## Calculated band gap, effective hole mass and effective electron mass of crystals that contain mercury

The table lists band gap, effective hole mass and effective electron mass for 12 crystals that contain mercury, calculated with mBJ in VASP 6.6.1. The crystal structures were relaxed beforehand with PBEsol. The atomic mass column is taken from the chemical formula alone.

```
crystal     structure  band gap (eV)  hole mass (mₑ)  electron mass (mₑ)  mean atomic mass (u)
Cd2HgTe2Se       P3m1           0.76            0.21                0.09                 126.6
Mg3HgSe4        P-43m           2.38            0.57                0.23                  73.7
Hf2ZnHgO6         R32           3.44            1.85                0.53                  71.9
Zn3HgSeS3        P3m1           2.12            0.64                0.25                  71.5
HgPbS2           P3m1           1.61            0.80                0.31                 118.0
HgPbSeS          P3m1           1.20            0.87                0.21                 129.7
TiHgO3           R-3c           2.71            4.63                0.64                  59.3
MgZn3Hg2S6         Cm           2.15            0.71                0.29                  67.8
Zn2HgTeSe2       P3m1           1.12            0.28                0.13                 102.8
ZrHgCO           P3m1           1.41            1.54                0.49                  80.0
MgZnHgS3         P3m1           2.01            0.67                0.28                  64.4
Zn3HgS4            Cm           2.47            0.69                0.26                  65.6
```

The largest band gap belongs to Hf2ZnHgO6 (3.44 eV), the smallest to Cd2HgTe2Se (0.76 eV). Where the mean atomic mass is higher, the band gap is usually smaller.

An exception: Hf2ZnHgO6 has a higher mean atomic mass than MgZnHgS3 (71.9 u against 64.4 u), while its band gap is larger (3.44 eV against 2.01 eV). With almost equal mean atomic mass (71.9 u and 71.5 u), Hf2ZnHgO6 and Zn3HgSeS3 still differ in band gap, at 3.44 eV and 2.12 eV.